### Point defects in crystals that contain oxygen: maximum shift of a host atom and defect formation energy

Here we report the maximum shift of a host atom and defect formation energy for 15 point defects in crystals that contain oxygen, all calculated with MACE-MPA-0+D3(BJ) using MACE.

| crystal | crystal structure | defect | max. shift of a host atom (Å) | defect formation energy (eV) |
|---|---|---|---|---|
| KBa3Ru2O9 | P6_3/mmc | O interstitial, cell of 31 atoms | 1.78 | −0.2 |
| Ca4BiPO | I4mm | P interstitial, cell of 36 atoms | 1.10 | 0.1 |
| BaSrTi2O6 | Cm | O interstitial, cell of 31 atoms | 0.85 | 1.6 |
| Sr2HfO4 | P4_2/ncm | Hf-on-Sr antisite, cell of 28 atoms | 0.76 | 1.6 |
| ZrO2 | Pca2_1 | Zr vacancy, cell of 23 atoms | 0.74 | 4.9 |
| ZrTi3O8 | Pmm2 | O vacancy (site 5 of 6), cell of 47 atoms | 0.60 | 4.4 |
| SrSb2O6 | P-31m | Sr interstitial, cell of 28 atoms | 0.41 | −0.4 |
| MgZnO2 | P3m1 | O vacancy (site 2 of 8), cell of 47 atoms | 0.36 | 4.2 |
| TeO2 | P4_12_12 | O interstitial, cell of 25 atoms | 0.34 | 0.9 |
| ScAlO3 | C2/m | O vacancy (4-fold site), cell of 29 atoms | 0.19 | 7.1 |
| BaTiO3 | cubic perovskite | O vacancy, cell of 39 atoms | 0.14 | 4.9 |
| BaSnO3 | cubic perovskite | Ba vacancy, cell of 39 atoms | 0.13 | 8.5 |
| SnO2 | Cmmm | Sn vacancy (site 2 of 2), −2.4% biaxial strain in the (110) plane, cell of 23 atoms | 0.10 | 6.5 |
| ZrHfSi2O8 | I-4m2 | Si vacancy (site 1 of 2), cell of 35 atoms | 0.06 | 14.7 |
| SrTiO3 | cubic perovskite | Ti-on-Sr antisite, cell of 40 atoms | 0.03 | 4.8 |

Crystals with a higher defect formation energy mostly have a smaller maximum shift of a host atom. Compare the O interstitial in BaSrTi2O6 with the Sr interstitial in SrSb2O6: the O interstitial in BaSrTi2O6 has a higher defect formation energy (1.6 eV against −0.4 eV), and still its maximum shift of a host atom is larger (0.85 Å against 0.41 Å). Each defect energy describes a neutral defect whose atoms come from or go to the pure elements.